**Computed lattice parameter a, density and Fermi velocity of selected crystals with the hcp structure**

Each row of the table is one of 15 crystals with the hcp structure. The columns give the lattice parameter a, density and Fermi velocity. All entries were obtained with SCAN in GPAW.

```
crystal   a (Å)  density (g/cm³)  mean Fermi velocity (×10⁵ m/s)
Al       2.8026             2.73                           15.22
Sc       3.3287             3.00                            2.32
Y        3.6706             4.44                            2.76
Zr       3.2313             6.50                            3.28
In       3.3561             7.34                           14.52
Sb       3.4107             7.67                           11.54
Nb       2.8378             8.38                            5.04
Cu       2.5175             9.25                           10.53
Tl       3.5466            11.48                           11.40
Pd       2.7378            11.84                            2.63
Ru       2.6976            12.55                            7.29
Hf       3.1678            13.67                            4.00
Ta       2.8527            16.61                            5.20
Au       2.8793            18.72                           13.46
Os       2.7069            23.44                            8.70
```

The Fermi velocity ranges from 2.32 ×10⁵ m/s for Sc to 15.22 ×10⁵ m/s for Al. Sorting the crystals by density does not put them in any clear order of Fermi velocity.